For 13 crystals of three elements, the formation energy, volume per atom, minimum optical phonon frequency and elastic constant C11 given below were calculated with SevenNet-0 using SevenNet.

```
crystal   structure  formation energy (eV/atom)  volume per atom (Å³)  min. optical phonon at Γ (cm⁻¹)  C11 (GPa)
Ti4CN2       I4/mmm                     -1.4341                  11.0                            203.3      573.7
HfAlC2         R-3m                     -0.2587                  11.1                            196.1      414.6
CdFeCo2     Heusler                      0.2134                  13.2                            134.6      204.2
MnCoNi6      P4/mmm                      0.0068                  11.0                            132.3      245.7
TiMoSi        P-62m                     -0.7462                  15.2                            100.2      254.5
Na3AuO        Pm-3m                     -0.8556                  20.0                             87.1       63.3
LiAlSe2         R3m                     -1.0013                  23.6                             66.9       66.7
Ni3IrSi2      P-3m1                     -0.5383                  11.7                             66.7      286.1
SrLaCu10     P6/mmm                     -0.1251                  15.9                             57.4      118.2
Ce2ZrS6       P-3m1                     -1.6402                  22.6                             57.3      108.8
SiGeSn2        P3m1                      0.1005                  28.8                             46.9       64.7
Al7As6P         R3m                     -0.5156                  23.1                             40.9      126.2
Cr3GaP        Pm-3m                      0.1721                  15.1                           -144.5      332.4
```

A larger volume per atom tends to go with a lower elastic constant C11. The tendency does not hold for Cr3GaP and MnCoNi6: the volume per atom of Cr3GaP is larger (15.1 Å³ against 11.0 Å³), while its elastic constant C11 is higher (332.4 GPa against 245.7 GPa). The comparison of TiMoSi with CdFeCo2 also runs counter to the tendency. The volume per atom of TiMoSi is larger (15.2 Å³ against 13.2 Å³), while its elastic constant C11 (254.5 GPa) is higher than that of CdFeCo2 (204.2 GPa). Ti4CN2 has the highest elastic constant C11 in the table, at 573.7 GPa, and Na3AuO the lowest, at 63.3 GPa.

Any negative entry in the phonon frequency table stands for an imaginary frequency and marks the structure as not stable in this form.